The values below are calculated with MACE-MPA-0 in MACE and cover the formation energy and mean nearest-neighbour distance of 11 crystals that contain zirconium.

```json
[
  {"crystal": "Ba2ZrTiO6", "structure": "Amm2", "formation energy (eV/atom)": -3.30, "mean nearest-neighbour distance (Å)": 2.144},
  {"crystal": "Zr3SiO8", "structure": "P2/m", "formation energy (eV/atom)": -3.20, "mean nearest-neighbour distance (Å)": 1.977},
  {"crystal": "ZrSiGe2O8", "structure": "C2/m", "formation energy (eV/atom)": -2.38, "mean nearest-neighbour distance (Å)": 1.865},
  {"crystal": "Ba3ZrRu2O9", "structure": "P4/mmm", "formation energy (eV/atom)": -2.36, "mean nearest-neighbour distance (Å)": 2.207},
  {"crystal": "Zr3HfN4", "structure": "I4/mmm", "formation energy (eV/atom)": -1.76, "mean nearest-neighbour distance (Å)": 2.276},
  {"crystal": "ZrHfNbN3", "structure": "P-3m1", "formation energy (eV/atom)": -1.52, "mean nearest-neighbour distance (Å)": 2.244},
  {"crystal": "ZrHfCN", "structure": "P1", "formation energy (eV/atom)": -1.32, "mean nearest-neighbour distance (Å)": 2.293},
  {"crystal": "ZrTiC2", "structure": "P4/mmm", "formation energy (eV/atom)": -0.77, "mean nearest-neighbour distance (Å)": 2.282},
  {"crystal": "ZrTiSi4", "structure": "C2/m", "formation energy (eV/atom)": -0.59, "mean nearest-neighbour distance (Å)": 2.524},
  {"crystal": "ZrGa2", "structure": "Cmmm", "formation energy (eV/atom)": -0.58, "mean nearest-neighbour distance (Å)": 2.796},
  {"crystal": "ZrGeTe4", "structure": "Cmc2_1", "formation energy (eV/atom)": -0.55, "mean nearest-neighbour distance (Å)": 2.765}
]
```

The mean nearest-neighbour distance and the formation energy follow a common tendency, with a larger mean nearest-neighbour distance generally going with a higher formation energy. The tendency does not hold for Ba2ZrTiO6 and ZrSiGe2O8. With a mean nearest-neighbour distance of 2.144 Å, Ba2ZrTiO6 exceeds ZrSiGe2O8 (1.865 Å) in this respect, but its formation energy of -3.30 eV/atom is lower than that of ZrSiGe2O8, which is -2.38 eV/atom. Of all crystals listed, ZrGa2 shows the largest mean nearest-neighbour distance, at 2.796 Å, while ZrSiGe2O8 shows the smallest, at 1.865 Å.